# Crystals of two elements: minimum direct gaps

I ran PBE+U calculations in VASP on 6 crystals of two elements to get their minimum direct gaps. The table gives the results. Unlike the other columns, the mean atomic mass needs no calculation, since the formula fixes it.

```json
[
  {"crystal": "TiO2", "structure": "P4_2/nmc", "minimum direct gap (eV)": 2.72, "mean atomic mass (u)": 27},
  {"crystal": "GeO2", "structure": "P4_2/mnm", "minimum direct gap (eV)": 1.22, "mean atomic mass (u)": 35},
  {"crystal": "ZrO2", "structure": "P4_2/nmc", "minimum direct gap (eV)": 4.11, "mean atomic mass (u)": 41},
  {"crystal": "Ta2O5", "structure": "C2/m", "minimum direct gap (eV)": 3.32, "mean atomic mass (u)": 63},
  {"crystal": "HfO2", "structure": "P4_2/mnm", "minimum direct gap (eV)": 3.90, "mean atomic mass (u)": 70},
  {"crystal": "HfO2", "structure": "P4_2/nmc", "minimum direct gap (eV)": 4.76, "mean atomic mass (u)": 70}
]
```

As a rule, a higher mean atomic mass goes with a larger minimum direct gap in this table. Compare GeO2 with TiO2: the first has the higher mean atomic mass (35 u against 27 u) and still the smaller minimum direct gap (1.22 eV against 2.72 eV).

In the series TiO2 2.72 eV, ZrO2 4.11 eV, HfO2 (P4_2/nmc) 4.76 eV, where only one element changes down its group, the minimum direct gap increases every time. In this set the minimum direct gap is smallest for GeO2 (1.22 eV) and largest for HfO2 (P4_2/nmc) (4.76 eV).